We begin with a table of 10 crystals that contain iron, giving the magnetocrystalline anisotropy energy and net spin moment per atom of each as calculated with PBEsol in the program VASP.

```json
[
  {"crystal": "FeCo", "structure": "CsCl type", "magnetic anisotropy, positive for an easy axis (meV/atom)": 0.00, "net moment per atom (μB)": 2.2},
  {"crystal": "Fe3Co4Ni", "structure": "P-6m2", "magnetic anisotropy, positive for an easy axis (meV/atom)": -0.19, "net moment per atom (μB)": 1.7},
  {"crystal": "Fe3Sn", "structure": "P6_3/mmc", "magnetic anisotropy, positive for an easy axis (meV/atom)": -0.08, "net moment per atom (μB)": 1.6},
  {"crystal": "Fe3Ge", "structure": "P6_3/mmc", "magnetic anisotropy, positive for an easy axis (meV/atom)": -0.01, "net moment per atom (μB)": 1.6},
  {"crystal": "AlFe3", "structure": "Fm-3m", "magnetic anisotropy, positive for an easy axis (meV/atom)": 0.00, "net moment per atom (μB)": 1.4},
  {"crystal": "Fe6SiPb", "structure": "R-3m", "magnetic anisotropy, positive for an easy axis (meV/atom)": 0.01, "net moment per atom (μB)": 1.4},
  {"crystal": "Fe6SiGe2", "structure": "P-62m", "magnetic anisotropy, positive for an easy axis (meV/atom)": -0.03, "net moment per atom (μB)": 1.3},
  {"crystal": "Ta3NbFe12", "structure": "Im-3m", "magnetic anisotropy, positive for an easy axis (meV/atom)": 0.00, "net moment per atom (μB)": 0.7},
  {"crystal": "FeSi", "structure": "P6/mmm", "magnetic anisotropy, positive for an easy axis (meV/atom)": 0.06, "net moment per atom (μB)": 0.5},
  {"crystal": "FeCu3Se2S2", "structure": "Cmm2", "magnetic anisotropy, positive for an easy axis (meV/atom)": 0.10, "net moment per atom (μB)": 0.4}
]
```

The net spin moment per atom and the magnetocrystalline anisotropy energy broadly move in opposite directions: the crystals with a larger net spin moment per atom are, for the most part, those with a lower magnetocrystalline anisotropy energy. Compare FeCo with Fe6SiGe2: FeCo has the larger net spin moment per atom, 2.2 μB as against 1.3 μB, and yet its magnetocrystalline anisotropy energy (0.00 meV/atom) is higher than that of Fe6SiGe2 (-0.03 meV/atom).